Using MACE at the MACE-MPA-0 level, I obtained the elastic constant C44, elastic constant C12 and formation energy for 8 crystals of space group P-3m1, as tabulated below.

```
crystal	C44 (GPa)	C12 (GPa)	formation energy (eV/atom)
Th2ZrO6	120.6	143.08	-3.8159
Y2O3	80.4	138.40	-3.6448
AlGaIn2O4	35.8	98.86	-1.8552
Zr2HfS6	28.6	50.18	-1.3396
HfTa2CN2	157.5	197.40	-1.2030
ScInN2	92.3	101.47	-0.8217
Cd3SeS2	30.0	46.28	-0.4953
RbAu3Se2	7.4	8.92	-0.4537
```

In general, the elastic constant C44 is higher where the elastic constant C12 is higher, although the trend is not strict. An exception: Y2O3 has a higher elastic constant C12 than ScInN2 (138.40 GPa against 101.47 GPa), yet its elastic constant C44 of 80.4 GPa is lower than the 92.3 GPa of ScInN2. The elastic constant C12 ranges from 8.92 GPa for RbAu3Se2 to 197.40 GPa for HfTa2CN2.